The layer spacing, mean nearest-neighbour distance and energy above the bulk of sheets that contain germanium

The table lists 9 sheets that contain germanium with their layer spacing, mean nearest-neighbour distance and energy above the bulk. All values were calculated with PBE+D3(BJ) in GPAW 26.7.0.

```json
[
  {"crystal": "GeS2", "form": "4 layers", "layer spacing (Å)": 5.448, "mean nearest-neighbour distance (Å)": 2.25, "energy above the bulk (J/m²)": 0.3},
  {"crystal": "GeSnS4", "form": "3 layers", "layer spacing (Å)": 5.438, "mean nearest-neighbour distance (Å)": 2.28, "energy above the bulk (J/m²)": 0.3},
  {"crystal": "Si3Ge3As2P4", "form": "2 layers", "layer spacing (Å)": 6.483, "mean nearest-neighbour distance (Å)": 2.33, "energy above the bulk (J/m²)": 0.4},
  {"crystal": "Ge2AsP", "form": "2 layers", "layer spacing (Å)": 6.338, "mean nearest-neighbour distance (Å)": 2.41, "energy above the bulk (J/m²)": 0.5},
  {"crystal": "MgGeBr6", "form": "2 layers", "layer spacing (Å)": 6.200, "mean nearest-neighbour distance (Å)": 2.53, "energy above the bulk (J/m²)": 0.2},
  {"crystal": "Cr2SiGeTe6", "form": "2 layers", "layer spacing (Å)": 6.676, "mean nearest-neighbour distance (Å)": 2.55, "energy above the bulk (J/m²)": 0.5},
  {"crystal": "GePbAs2", "form": "2 layers", "layer spacing (Å)": 6.455, "mean nearest-neighbour distance (Å)": 2.58, "energy above the bulk (J/m²)": 0.7},
  {"crystal": "CrGeTe3", "form": "2 layers", "layer spacing (Å)": 6.661, "mean nearest-neighbour distance (Å)": 2.59, "energy above the bulk (J/m²)": 0.5},
  {"crystal": "CdGeI6", "form": "3 layers", "layer spacing (Å)": 6.839, "mean nearest-neighbour distance (Å)": 2.81, "energy above the bulk (J/m²)": 0.2}
]
```

Of all crystals in the table, CdGeI6 has the largest layer spacing and GeSnS4 the smallest. As a tendency, the layer spacing is larger in crystals whose mean nearest-neighbour distance is larger. MgGeBr6 and Si3Ge3As2P4 go against this. MgGeBr6 has a larger mean nearest-neighbour distance (2.53 Å against 2.33 Å), yet its layer spacing is smaller (6.200 Å against 6.483 Å).